VASP 6.6.1 calculations at the PBE+U level gave the volume per atom, formation energy and band gap on the k-point mesh of the 11 crystals that contain oxygen listed here. Gaps under 0.1 eV are given as zero.

| crystal | structure | volume per atom (Å³) | formation energy (eV/atom) | gap on the k-point mesh (eV) |
|---|---|---|---|---|
| VAl2P3O12 | C2 | 14.17 | −2.96 | 2.73 |
| Zn4InFeO7 | P6_3/mmc | 12.46 | −1.79 | 0.89 |
| TiMnO3F2 | P2_1/m | 13.05 | −2.64 | 0.00 |
| Mg3V8CoO16 | C2 | 11.20 | −2.60 | 1.48 |
| Y3Mn2Sb3O14 | R-3m | 12.77 | −2.73 | 1.18 |
| BaMnP2O7 | P-1 | 13.91 | −2.93 | 4.08 |
| GdVWO6 | P-31c | 13.15 | −2.84 | 1.99 |
| Ba2PrMn3O9 | P-3c1 | 12.41 | −2.60 | 0.00 |
| Ta2MnO7 | Cm | 13.37 | −2.82 | 0.00 |
| Ca3Mn4BiO12 | Pm | 11.26 | −2.35 | 0.00 |
| Ca2V3O8 | C2/m | 12.52 | −2.87 | 1.51 |

Where the band gap on the k-point mesh is larger, the formation energy is mostly lower. Mg3V8CoO16 runs against this: its band gap on the k-point mesh is larger than that of Ta2MnO7 (1.48 eV against 0.00 eV), but its formation energy is higher (−2.60 eV/atom against −2.82 eV/atom).